**Density, volume per atom and band gap across crystals of space group P-62m**

The following table covers 17 crystals of space group P-62m and gives their density, volume per atom and band gap as calculated with PBE+D3(BJ) in VASP 6.6.1. We take the mean atomic mass from the formula. It is not a calculation result.

| crystal | density (g/cm³) | mean atomic mass (u) | volume per atom (Å³) | band gap (eV) |
|---|---|---|---|---|
| BaCl2 | 3.94 | 69.41 | 29.22 | 4.559 |
| BaI2 | 5.30 | 130.38 | 40.81 | 2.950 |
| ScB5N6 | 2.70 | 15.25 | 9.39 | 2.387 |
| Ga3Se3N | 3.90 | 65.73 | 27.96 | 1.232 |
| BaNaP | 3.83 | 63.76 | 27.65 | 0.825 |
| AlGa2B3As3N3 | 4.12 | 38.80 | 15.65 | 0.536 |
| Al2GaB3As3N3 | 3.80 | 35.24 | 15.41 | 0.530 |
| AlGa2B3P3N3 | 3.16 | 27.82 | 14.61 | 0.234 |
| Al2GaB3P3N3 | 2.81 | 24.25 | 14.34 | 0.187 |
| Cu4C2N3F3 | 3.94 | 31.44 | 13.25 | 0.000 |
| InB5P6 | 2.91 | 29.56 | 16.88 | 0.000 |
| Ti3W2MoSe12 | 7.04 | 86.38 | 20.38 | 0.000 |
| Zr2Br3Cl3 | 3.82 | 66.06 | 28.75 | 0.000 |
| Au4C2N3F3 | 8.03 | 75.91 | 15.69 | 0.000 |
| ScB5P6 | 2.55 | 23.74 | 15.46 | 0.000 |
| Ti3WMo2Se12 | 6.65 | 81.50 | 20.34 | 0.000 |
| Li4C2N3F3 | 2.11 | 12.57 | 9.88 | 0.000 |

The density and the mean atomic mass mostly increase together across the table. The trend fails for Cu4C2N3F3 against Zr2Br3Cl3: Cu4C2N3F3 leads in density (3.94 g/cm³ against 3.82 g/cm³), but its mean atomic mass is lower (31.44 u against 66.06 u). With a volume per atom of 28.75 Å³ against 13.25 Å³, the atoms of Zr2Br3Cl3 take up more room than those of Cu4C2N3F3. This makes Zr2Br3Cl3 less dense despite its heavier atoms, since density is mean atomic mass over volume per atom. Averaged over the 3 crystals that contain selenium, the density is 5.86 g/cm³. The other crystals average 3.79 g/cm³.